**Worked example: band gap and mean nearest-neighbour distance of crystals of four elements**

The band gap and mean nearest-neighbour distance of 13 crystals of four elements appear in the table that follows. They come from calculations with r2SCAN, carried out in the unnamed plane-wave code. The mean atomic mass column is obtained from the formula alone, not from the computed results.

| crystal | band gap (eV) | mean atomic mass (u) | mean nearest-neighbour distance (Å) |
|---|---|---|---|
| KNaH2S2 (Pm) | 3.6 | 21.4 | 1.84 |
| LaY2AlO6 (P3m1) | 3.8 | 44.0 | 2.18 |
| KTi2BiO6 (I-42m) | 2.5 | 44.0 | 2.08 |
| Al8NiCuMo2 (P4/mmm) | 0.0 | 44.2 | 2.55 |
| Zr2WMoO10 (Cm) | 1.2 | 44.4 | 1.88 |
| In2CdSiO6 (P-6m2) | 0.0 | 46.6 | 1.93 |
| NaLaSn2O6 (Fm-3m) | 2.5 | 49.5 | 2.18 |
| Al6SbAs4P (Cm) | 1.9 | 51.2 | 2.44 |
| CaAlGaSe4 (I-4) | 3.1 | 64.7 | 2.47 |
| ZrNbPb2O6 (Fm-3m) | 0.0 | 69.5 | 2.20 |
| KIn2TlC2 (P-6m2) | 0.0 | 82.9 | 2.57 |
| Cd4Hg2Se5S (Cm) | 0.5 | 106.5 | 2.63 |
| SnPbSeS (P4/mmm) | 0.0 | 109.2 | 3.00 |

- The largest mean nearest-neighbour distance in the table belongs to SnPbSeS, at 3.00 Å, and the smallest to KNaH2S2, at 1.84 Å.
- As a general tendency, where the mean nearest-neighbour distance is larger, the mean atomic mass is higher too.
- This does not hold for every pair. Although the mean nearest-neighbour distance of Al8NiCuMo2 (2.55 Å) is larger than that of NaLaSn2O6 (2.18 Å), the mean atomic mass of Al8NiCuMo2 is lower: 44.2 u against 49.5 u.
- Al8NiCuMo2 and KIn2TlC2 have almost the same mean nearest-neighbour distance, 2.55 Å and 2.57 Å, but clearly different mean atomic masses: 44.2 u and 82.9 u.